**A table of films with (100) faces with their surface energy, ionisation energy and mean nearest-neighbour distance**

We calculated the surface energy, ionisation energy and mean nearest-neighbour distance of 14 films with (100) faces with PBEsol in VASP 6.6.1, and the table collects the results.

| crystal | crystal structure | film | surface energy (J/m²) | ionisation energy (eV) | mean nearest-neighbour distance (Å) |
|---|---|---|---|---|---|
| SiO2(100) | I4_1/amd | 3.5 Å | 1.0 | 8.1 | 1.6885 |
| HfSiO4(100) | P4/nbm | 10.1 Å | 1.0 | 7.5 | 1.7451 |
| SiGeO4(100) | Pmn2_1 | 8.4 Å | 2.3 | 6.9 | 1.7537 |
| Al2O3(100) | C2/m | 5.7 Å | 0.7 | 7.0 | 1.7891 |
| Al2GaN3(100) | Cmc2_1 | 9.4 Å | 2.4 | 5.9 | 1.8529 |
| MgCu2O3(100) | Pmmn | 4.0 Å | 1.0 | 5.3 | 1.8588 |
| LiCuO2(100) | C2/m | 7.5 Å | 0.3 | 6.0 | 1.8864 |
| Ga3As2N(100) | Imm2 | 7.5 Å | 0.6 | 5.3 | 2.0852 |
| In2O3(100) | C2/m | 11.6 Å | 0.9 | 6.4 | 2.0891 |
| MgZn2S3(100) | I-4m2 | 7.7 Å | 0.5 | 6.2 | 2.2965 |
| GaIn2P3(100) | I-4m2 | 4.0 Å | 0.6 | 5.3 | 2.3966 |
| BaZnAsF(100) | P4/nmm | 6.3 Å | 0.7 | 3.5 | 2.4881 |
| IrSbTe(100) | Pca2_1 | 9.6 Å | 1.2 | 4.8 | 2.5755 |
| GaInSb2(100) | Pmn2_1 | 4.4 Å | 0.4 | 5.1 | 2.6526 |

A larger mean nearest-neighbour distance tends to go with a lower ionisation energy in this table. MgZn2S3(100) and MgCu2O3(100) go against this tendency: MgZn2S3(100) has the larger mean nearest-neighbour distance (2.2965 Å against 1.8588 Å), yet its ionisation energy, 6.2 eV, is higher than that of MgCu2O3(100), 5.3 eV. Of the crystals listed, 3 contain silicon. Their mean ionisation energy is 7.5 eV, compared with 5.5 eV for the others. Of all entries, SiO2(100) has the highest ionisation energy (8.1 eV) and BaZnAsF(100) has the lowest (3.5 eV).